The maximum atomic spin moments given here for 14 crystals that contain chromium came from LDA calculations run in SIESTA 5.4.2. The crystal structures had been relaxed with PBEsol before these calculations. The mean atomic mass in the table was not a result of the calculations but followed from the formula.

```
crystal     structure  max. spin moment of an atom (μB)  mean atomic mass (u)
TiCrCN             Cm                             1.572                  31.5
Cr2NiO4        spinel                             2.567                  32.4
CrFeTe2         P-3m1                             3.135                  90.8
CaCr2AsP         I4mm                             1.187                  50.0
Ta2NbCr3C6       Pmmm                             1.854                  56.9
CrMo3N4         P-3m1                             0.780                  49.5
NbCrS4           Cmmm                             2.132                  45.5
Cr3Se4           C2/m                             3.074                  67.4
CrAgS2            R3m                             2.935                  56.0
Ti4CrMoN6        C2/m                             1.857                  35.3
ZnCr2O4      I4_1/amd                             2.561                  33.3
NbCrSi4N6       P-3m1                             2.987                  28.4
Cr3Pt2W3          R32                             0.587                 137.2
Cr2SnPbO8        Immm                             1.964                  46.5
```

Knowing the mean atomic mass of a crystal here gave no clear indication of its maximum atomic spin moment. The mean atomic mass was about the same for Ta2NbCr3C6 (56.9 u) and CrAgS2 (56.0 u), while the maximum atomic spin moment was not: 1.854 μB for Ta2NbCr3C6, 2.935 μB for CrAgS2. Of all entries, CrFeTe2 had the largest maximum atomic spin moment, at 3.135 μB, and Cr3Pt2W3 the smallest, at 0.587 μB.